# Calculated Fermi velocity and density of states near the Fermi level of crystals of the NiAs type

Calculations with PBEsol in SIESTA 5.4.2 provided the Fermi velocity and density of states near the Fermi level of the 12 crystals of the NiAs type in the table. All crystal structures were relaxed beforehand with PBE. Values of the mean atomic mass were obtained from the formula, not from the calculations.

| crystal | mean Fermi velocity (×10⁵ m/s) | DOS within 0.2 eV of the Fermi level (states/eV per atom) | mean atomic mass (u) |
|---|---|---|---|
| FeO | 1.88 | 0.8 | 36 |
| CoO | 1.61 | 1.1 | 37 |
| TiS | 2.72 | 0.6 | 40 |
| CrSe | 3.38 | 0.5 | 65 |
| ZrGe | 3.96 | 0.4 | 82 |
| CrSb | 4.78 | 0.5 | 87 |
| MnSb | 3.77 | 0.9 | 88 |
| FeSb | 2.70 | 1.1 | 89 |
| CrTe | 3.02 | 1.2 | 90 |
| WC | 3.88 | 0.3 | 98 |
| HfSi | 4.66 | 0.3 | 103 |
| LaI | 3.71 | 0.5 | 133 |

CrSb has the highest Fermi velocity of all entries, 4.78 ×10⁵ m/s, while CoO has the lowest Fermi velocity, 1.61 ×10⁵ m/s. The density of states near the Fermi level tends to decrease as the Fermi velocity increases: crystals whose Fermi velocity is higher mostly have a lower density of states near the Fermi level.

Although the Fermi velocity of CrSb (4.78 ×10⁵ m/s) is higher than that of WC (3.88 ×10⁵ m/s), the density of states near the Fermi level of CrSb (0.5 states/eV per atom) is higher than that of WC (0.3 states/eV per atom). TiS and FeSb have nearly the same Fermi velocity (2.72 ×10⁵ m/s and 2.70 ×10⁵ m/s) but clearly different values of density of states near the Fermi level (0.6 states/eV per atom and 1.1 states/eV per atom).